This table contains calculated values of the change in volume per atom, maximum gap near the Fermi level and maximum atomic spin moment for 6 point defects in crystals that contain tellurium. The calculations were made with r2SCAN in the unnamed code.

| crystal | crystal structure | defect | change in volume (%) | max. gap near the Fermi level (eV) | max. spin moment of an atom (μB) |
|---|---|---|---|---|---|
| ZnAg2SiTe4 | I-4 | Bi-doped, cell of 40 atoms | 2.392 | 0.8 | 0.1 |
| Sc6TeO12 | R-3 | Ti-doped, cell of 38 atoms | 0.023 | 2.2 | 0.2 |
| Mg2Cd2Te3Se | C2 | 5.56% Sb | 0.028 | 1.2 | 0.2 |
| Sr2NiTeO6 | I4/m | Ca-doped, cell of 50 atoms | −0.556 | 1.8 | 1.7 |
| GeTe | R3m | 6.25% Fe | −1.268 | 0.4 | 3.4 |
| PbTe | rock salt | Mn-doped, cell of 32 atoms | −1.732 | 1.0 | 4.7 |

The largest change in volume per atom in the table is found for Bi-doped ZnAg2SiTe4 (2.392 %), the smallest for Mn-doped PbTe (−1.732 %). Where the change in volume per atom is larger, the maximum atomic spin moment is usually smaller.